For 10 lithium interstitials in crystals that contain tin, the defect formation energy and maximum shift of a host atom given below were calculated with r2SCAN using VASP 6.6.1.

| crystal | crystal structure | defect | defect formation energy (eV) | max. shift of a host atom (Å) |
|---|---|---|---|---|
| Si2SnN4 | Cc | Li interstitial, cell of 29 atoms | 1.6 | 1.10 |
| HfSiSn2O8 | Immm | Li interstitial, cell of 25 atoms | 3.1 | 0.44 |
| Ba3ZrSn2O9 | P4/mmm | Li interstitial, cell of 31 atoms | 1.3 | 0.35 |
| Si2Ge3SnN8 | Imm2 | Li interstitial, cell of 29 atoms | 3.2 | 0.27 |
| Si4GeSn2C5 | Pm | Li interstitial, cell of 25 atoms | -0.2 | 0.25 |
| SiGeSn2O8 | I-4 | Li interstitial, cell of 25 atoms | 0.2 | 0.24 |
| KSnAs | P6_3mc | Li interstitial, cell of 25 atoms | 0.6 | 0.23 |
| Si5GeSn6 | Cm | Li interstitial, cell of 25 atoms | -0.2 | 0.10 |
| SnS2 | Fd-3m | Li interstitial, cell of 25 atoms | -1.8 | 0.05 |
| Si5Sn3 | P-43m | Li interstitial, cell of 33 atoms | 0.2 | 0.04 |

The maximum shift of a host atom ranges from 0.04 Å for the Li interstitial in Si5Sn3 to 1.10 Å for the Li interstitial in Si2SnN4. A higher defect formation energy tends to go with a larger maximum shift of a host atom in this table.

The tendency does not hold for the Li interstitial in Si2Ge3SnN8 and the Li interstitial in Si2SnN4. Although the Li interstitial in Si2Ge3SnN8 has the higher defect formation energy, 3.2 eV compared with 1.6 eV, its maximum shift of a host atom of 0.27 Å is smaller than the 1.10 Å of the Li interstitial in Si2SnN4. Another exception is the Li interstitial in KSnAs compared with the Li interstitial in Si4GeSn2C5. Although the Li interstitial in KSnAs has the higher defect formation energy, 0.6 eV against -0.2 eV for the Li interstitial in Si4GeSn2C5, it has a smaller maximum shift of a host atom: 0.23 Å against 0.25 Å.

Only neutral defects appear, and their energies are taken relative to the pure elements.